# Data set on sheets that contain sulfur, with minimum direct gap and electron affinity

For 8 sheets that contain sulfur, minimum direct gap and electron affinity were calculated with SCAN in VASP and are given in the table. The crystal structures had been relaxed with r2SCAN+D3(BJ) beforehand.

| crystal | form | minimum direct gap (eV) | electron affinity (eV) |
|---|---|---|---|
| Bi2Sb2Te5S | 2 layers | 0.56 | 4.537 |
| Bi2S3 | parallel, S over a deeper S | 1.05 | 5.315 |
| Zr2PtSnS8 | single layer | 1.32 | 5.422 |
| HfPt2S6 | 2 layers | 1.71 | 4.719 |
| W2MoS6 | single layer | 1.80 | 4.216 |
| WS2 | single layer | 1.93 | 3.999 |
| In2SeS | single layer | 2.13 | 4.322 |
| Sb2S2O | single layer | 2.17 | 3.381 |

The largest minimum direct gap was found for Sb2S2O, at 2.17 eV. The smallest minimum direct gap was that of Bi2Sb2Te5S, at 0.56 eV. A tendency showed between electron affinity and minimum direct gap: as one rose, the other mostly fell. Against this tendency, Zr2PtSnS8 had a larger electron affinity than Bi2Sb2Te5S (5.422 eV and 4.537 eV) but a larger minimum direct gap (1.32 eV and 0.56 eV).